I calculated the effective electron mass and density of 9 crystals that contain hafnium with PW91, using SIESTA 5.4.2, and the table lists the results.

```
crystal,structure,electron mass (mₑ),density (g/cm³)
LiHf2GaO6,Pmm2,0.606,6.35
KHfPBr2,P-6m2,1.149,4.31
La4Hf3TiO14,R-3m,2.268,7.28
Sr2HfSnO6,I4/m,0.380,6.76
Ba2HfTiO6,P4/mmm,0.691,7.11
ZrHfO4,P-4m2,0.869,8.06
LiHf2AlO6,Pmm2,0.504,6.27
Sr3ZrHf2O9,Cmmm,0.494,6.59
La4HfTi3O14,R-3m,1.076,6.17
```

No crystal here exceeds the effective electron mass of La4Hf3TiO14, which is 2.268 mₑ, and none falls below that of Sr2HfSnO6, which is 0.380 mₑ. Between density and effective electron mass there is no evident link in these data. Whether all of these crystals can actually be made is not something such calculations reveal, and some exist only on paper.